Calculated density and volume per atom for crystals of space group P6_3/mmc

The table lists density and volume per atom for 10 crystals of space group P6_3/mmc, calculated with PBEsol in VASP. The mean atomic mass is not a result of the calculations, but follows directly from the chemical formula.

| crystal | density (g/cm³) | mean atomic mass (u) | volume per atom (Å³) |
|---|---|---|---|
| Al2Ru | 6.12 | 51.7 | 14.0 |
| Na | 1.06 | 23.0 | 36.2 |
| GaO | 5.45 | 42.9 | 13.1 |
| GaS | 3.86 | 50.9 | 21.9 |
| KI | 2.55 | 83.0 | 54.0 |
| HfH3 | 9.95 | 45.4 | 7.6 |
| Sc | 3.15 | 45.0 | 23.7 |
| Ti | 4.75 | 47.9 | 16.7 |
| GaSe | 4.95 | 74.3 | 24.9 |
| BeS | 2.11 | 20.5 | 16.2 |

The density ranges from 1.06 g/cm³ for Na to 9.95 g/cm³ for HfH3. There is a general tendency for a higher density to go with a smaller volume per atom.

A departure from this pattern is seen for GaSe and BeS. Their densities are 4.95 g/cm³ and 2.11 g/cm³, so GaSe has the higher density, but the volumes per atom are 24.9 Å³ and 16.2 Å³, so the volume per atom of GaSe is larger. The atoms in GaSe are heavier on average than those in BeS, with a mean atomic mass of 74.3 u against 20.5 u. Since density is this mass divided by the volume per atom, the heavier atoms make GaSe the denser of the two despite its larger volume per atom. Within the series GaO 5.45 g/cm³, GaS 3.86 g/cm³, GaSe 4.95 g/cm³, where one element is replaced by the next one down its group, the density follows no steady direction.